This table collects calculated formation energy, mean nearest-neighbour distance and band gap for 12 crystals that contain calcium, obtained with LDA in SIESTA.

```
crystal     structure  formation energy (eV/atom)  mean nearest-neighbour distance (Å)  band gap (eV)
CaCl2        fluorite                       -2.90                                 2.82          4.730
Ca2WMoO8          I-4                       -3.10                                 1.89          3.388
Ca2SnO4          Pbam                       -2.92                                 2.15          2.792
CaTi2PbO6       I-42m                       -3.21                                 2.05          1.857
Ca2SbI           P3m1                       -1.45                                 3.04          1.632
Ca4SiIBr3       P-43m                       -1.42                                 2.91          0.440
Ca3SnTe4        Pm-3m                       -1.39                                 3.13          0.422
CaZrN2           R-3m                       -2.18                                 2.29          0.278
CaGe2       CdI2 type                       -0.58                                 2.67          0.000
CaSn3      Cu3Au type                       -0.49                                 3.29          0.000
CaZnCu4         P-6m2                       -0.13                                 2.51          0.000
CaZn4Cu          Cmmm                       -0.23                                 2.58          0.000
```

A higher formation energy mostly goes with a smaller band gap in this table. An exception appears when CaCl2 is compared with CaTi2PbO6. With a formation energy of -2.90 eV/atom against -3.21 eV/atom, CaCl2 has the higher formation energy, while its band gap (4.730 eV) is larger than that of CaTi2PbO6 (1.857 eV). Whether all of these crystals can be made is not shown by the calculations. Some exist only on paper.